# Computed electron affinity and minimum direct gap for films with (010) faces that contain oxygen

The table below lists the electron affinity and minimum direct gap of 15 films with (010) faces that contain oxygen, as calculated with PBEsol in VASP.

| crystal | crystal structure | film | electron affinity (eV) | minimum direct gap (eV) |
|---|---|---|---|---|
| SnO2(010) | Pbca | 9.7 Å | 6.5 | 1.77 |
| MgV2O6(010) | C2/m | 5.2 Å | 5.1 | 2.57 |
| AlAgO2(010) | Pna2_1 | 6.9 Å | 5.0 | 1.05 |
| Ga2SiGeO7(010) | Cm | 8.2 Å | 4.9 | 2.99 |
| NbAlO4(010) | Pnc2 | 11.5 Å | 4.3 | 3.04 |
| In4Te3O3(010) | Cm | 4.2 Å | 4.2 | 1.46 |
| Na2ZnSnO4(010) | C2/m | 4.7 Å | 4.0 | 0.30 |
| Al2O3(010) | Pbcn | 4.8 Å | 3.9 | 2.41 |
| TiO2(010) | P2_1/c | 4.9 Å | 3.8 | 2.89 |
| YTaO4(010) | P2_1/c | 9.9 Å | 3.8 | 3.59 |
| YNbO4(010) | C2/c | 10.9 Å | 3.7 | 3.41 |
| Zn2SiO4(010) | Pbam | 9.4 Å | 3.7 | 2.02 |
| Sn2PbO3(010) | P2_1/m | 3.9 Å | 3.4 | 1.63 |
| MgZnO2(010) | Pmmn | 6.4 Å | 3.0 | 2.27 |
| HfO2(010) | – | 8 Å, Hf at the surface | 1.8 | 1.96 |

Within this table, the minimum direct gap showed no consistent dependence on the electron affinity. The crystals MgV2O6(010) and AlAgO2(010) had nearly the same electron affinity (5.1 eV and 5.0 eV) but clearly different values of minimum direct gap (2.57 eV and 1.05 eV).